Below, 7 crystals with the rock-salt structure are listed together with their lattice parameter a and formation energy, which were obtained from optB88-vdW calculations in SIESTA.

| crystal | a (Å) | formation energy (eV/atom) |
|---|---|---|
| MgO | 4.26 | -3.1016 |
| MnO | 4.43 | -1.5343 |
| CdO | 4.76 | -1.3467 |
| PbO | 5.28 | -1.1839 |
| ZnSe | 5.42 | -0.4602 |
| CdS | 5.51 | -0.7494 |
| PbTe | 6.59 | -0.4472 |

Where the lattice parameter a is larger, the formation energy is mostly higher too. One exception is given by CdS, whose lattice parameter a (5.51 Å) is larger than that of ZnSe (5.42 Å) while its formation energy (-0.7494 eV/atom) is lower than that of ZnSe (-0.4602 eV/atom). Of all entries, PbTe has the highest formation energy, at -0.4472 eV/atom, while MgO has the lowest, at -3.1016 eV/atom.